Crystals that contain tin: volume per atom, density and maximum atomic spin moment

Below are 6 crystals that contain tin with their volume per atom, density and maximum atomic spin moment. I computed every value in GPAW 26.7.0 at the PBEsol level.

| crystal | structure | volume per atom (Å³) | density (g/cm³) | max. spin moment of an atom (μB) |
|---|---|---|---|---|
| CoAgAu2Sn4 | P2/m | 20.6 | 10.42 | 0.33 |
| TiCu2SnO6 | R3 | 10.7 | 6.06 | 0.64 |
| Co4Ag5Sn3 | P3m1 | 15.6 | 10.03 | 1.72 |
| Fe12SnPbBi2 | P-6m2 | 14.3 | 10.23 | 2.39 |
| MnAgPtSn | F-43m | 16.6 | 11.92 | 3.68 |
| MnSnO3 | R-3 | 12.0 | 6.15 | 4.30 |

The volume per atom ranges from 10.7 Å³ for TiCu2SnO6 up to 20.6 Å³ for CoAgAu2Sn4. Most crystals with a larger volume per atom also come out with a higher density. Against this tendency, the density of CoAgAu2Sn4 (10.42 g/cm³) is lower than that of MnAgPtSn (11.92 g/cm³), although CoAgAu2Sn4 has a larger volume per atom (20.6 Å³ against 16.6 Å³). Throughout this data set, density equals mean atomic mass divided by volume per atom. If the mass is in u and the volume in Å³, a factor of 1.6605 turns the quotient into g/cm³. The mean volume per atom comes to 17.6 Å³ over the 3 crystals that contain silver, and to 12.3 Å³ over all others.